### Crystals of space group R-3m that contain carbon and their calculated minimum optical phonon frequency, maximum zone-centre phonon frequency without LO shift and formation energy

The minimum optical phonon frequency, maximum zone-centre phonon frequency without LO shift and formation energy of 6 crystals of space group R-3m that contain carbon, calculated at the PET-OMAD-S level with UPET 0.3.1, are listed in the table. Unlike the other quantities, the mean atomic mass is fixed by the chemical formula and requires no calculation.

| crystal | min. optical phonon at Γ (cm⁻¹) | max. phonon at Γ, no LO shift (cm⁻¹) | mean atomic mass (u) | formation energy (eV/atom) |
|---|---|---|---|---|
| TiTaC2 | 184.23 | 712.8 | 63.21 | -0.88 |
| V2AlC | 177.48 | 720.7 | 35.22 | -0.53 |
| ZrHfC2 | 151.28 | 674.2 | 73.43 | -0.97 |
| ZrTaC2 | 149.58 | 684.0 | 74.05 | -0.89 |
| HfTaC2 | 124.72 | 697.2 | 95.87 | -0.91 |
| AlB12C2 | -176.37 | 1075.9 | 12.05 | -0.05 |

Crystals with a higher formation energy tend to show a higher maximum zone-centre phonon frequency without LO shift as well. This tendency is not followed by ZrTaC2 and HfTaC2. Although the formation energy of ZrTaC2 is higher (-0.89 eV/atom against -0.91 eV/atom), its maximum zone-centre phonon frequency without LO shift of 684.0 cm⁻¹ is lower than the 697.2 cm⁻¹ of HfTaC2. In the table, imaginary phonon frequencies are reported as negative values. Their presence shows that the structure is not stable in the given form.